## Calculated distance to the site's neighbours and change in volume per atom of point defects in crystals that contain nitrogen

Calculated distance to the site's neighbours and change in volume per atom are given for 10 point defects in crystals that contain nitrogen. The calculations used PET-OMat-S and were run in UPET 0.3.1.

```
crystal   crystal structure                      defect  mean distance to neighbours (Å)  change in volume (%)
Mg3MoN4              Pmn2_1   P-doped, cell of 32 atoms                            2.407                   4.1
Ga2InN3              P6_3mc  As-doped, cell of 36 atoms                            2.418                   4.1
Ga2In3N5                R3m   S-doped, cell of 30 atoms                            2.495                   4.0
Si5GeN8                  Pm  Bi-doped, cell of 42 atoms                            2.127                   3.9
VWN2                   Pmm2  Sb-doped, cell of 32 atoms                            2.329                   2.5
HfN               rock salt  Gd-doped, cell of 32 atoms                            2.359                   1.6
GaAlN2                 P3m1  Mg-doped, cell of 36 atoms                            2.063                   1.4
CrN                  I4/mmm   B-doped, cell of 32 atoms                            2.064                   0.6
Al2InN3                P3m1  Hg-doped, cell of 48 atoms                            2.232                   0.3
TaMoN2                  P-6   V-doped, cell of 36 atoms                            2.120                  -0.7
```

Crystals with a larger change in volume per atom tend to have a larger distance to the site's neighbours as well, though not in every case. Bi-doped Si5GeN8 and Gd-doped HfN do not follow this tendency. Bi-doped Si5GeN8 has the larger change in volume per atom (3.9 % against 1.6 %), but its distance to the site's neighbours (2.127 Å) is smaller than that of Gd-doped HfN (2.359 Å).